Listed here are 12 point defects in crystals that contain nitrogen together with their distance to the site's neighbours and change in volume per atom, which were computed with PBEsol using Quantum ESPRESSO 7.5.

| crystal | crystal structure | defect | mean distance to neighbours (Å) | change in volume (%) |
|---|---|---|---|---|
| AlGa2In2N5 | Imm2 | 10% C | 2.06 | 1.3 |
| CrN | I4/mmm | O-doped, cell of 32 atoms | 2.12 | 0.6 |
| ZnSiN2 | R3m | Se-doped, −1.2% biaxial strain in the (0001) plane, cell of 28 atoms | 2.22 | 2.7 |
| GaAl3N4 | P-43m | S-doped, cell of 32 atoms | 2.25 | 3.9 |
| ZrN | NiAs type | 5.56% C | 2.28 | 0.4 |
| AlGa2PN2 | Cm | 25% Hg | 2.30 | 4.2 |
| Zr2Hf5NbN8 | Pm | 12.5% O | 2.33 | 0.2 |
| YSc2N3 | Pmmm | C-doped, cell of 24 atoms | 2.35 | 0.8 |
| Y2Sc3N5 | C2/m | O-doped, cell of 30 atoms | 2.36 | -0.5 |
| Zr2HfN3 | P-3m1 | 8.33% F | 2.41 | 1.1 |
| InN | wurtzite | 12.5% S | 2.48 | 7.5 |
| Zr2Ti3N5 | R-3m | 20% P | 2.56 | 10.3 |

Among the entries, Zr2Ti3N5 with 20% P has the largest change in volume per atom at 10.3 %, while O-doped Y2Sc3N5 has the smallest, at -0.5 %. Within this set, knowing the distance to the site's neighbours of a crystal says little about its change in volume per atom.